Each row is one of 9 sulfur vacancies, and the columns give the maximum shift of a host atom, outward shift of the neighbours and gap between filled and empty levels. The numbers are calculated, using PBE+D3(BJ) as implemented in VASP 6.6.1.

| crystal | crystal structure | defect | max. shift of a host atom (Å) | mean outward shift of neighbours (Å) | gap between filled and empty levels (eV) |
|---|---|---|---|---|---|
| GaInS2 | R3m | S vacancy (next to 3 Ga), cell of 27 atoms | 0.25 | -0.22 | 0.724 |
| WMo3Se5S3 | P3m1 | S vacancy (site 1 of 3), cell of 35 atoms | 0.09 | 0.01 | 0.112 |
| Hf2TiSe3S3 | P3m1 | S vacancy (site 2 of 3), cell of 35 atoms | 0.04 | 0.03 | 0.000 |
| Hf2Sn2Se5S3 | Pm | S vacancy (site 2 of 3), cell of 23 atoms | 0.49 | 0.07 | 0.000 |
| ZrHfSeS3 | P3m1 | S vacancy (site 3 of 6), cell of 35 atoms | 0.30 | 0.28 | 0.000 |
| WS2 | P6_3/mmc | S vacancy, −1.5% biaxial strain in the (0001) plane, cell of 23 atoms | 0.05 | -0.04 | 0.537 |
| Sb2SeSI2 | Pmn2_1 | S vacancy, cell of 23 atoms | 0.48 | -0.17 | 1.323 |
| ZrSnS4 | P2/m | S vacancy (next to 1 Sn and 2 Zr), cell of 23 atoms | 0.39 | 0.37 | 0.000 |
| GaIn3Se2S2 | P3m1 | S vacancy (next to 3 In), cell of 31 atoms | 0.24 | -0.24 | 0.530 |

For the 3 crystals that contain hafnium, the gap between filled and empty levels averages 0.000 eV, compared with 0.538 eV for the remaining ones. Roughly speaking, the crystals with the larger gap between filled and empty levels are the ones with the smaller outward shift of the neighbours, though there are exceptions. One pair that breaks the pattern is the S vacancy in Sb2SeSI2 and the S vacancy in GaIn3Se2S2. The gap between filled and empty levels of the S vacancy in Sb2SeSI2 is 1.323 eV and that of the S vacancy in GaIn3Se2S2 is 0.530 eV, yet the outward shift of the neighbours of the S vacancy in Sb2SeSI2, -0.17 Å, is larger than the -0.24 Å of the S vacancy in GaIn3Se2S2.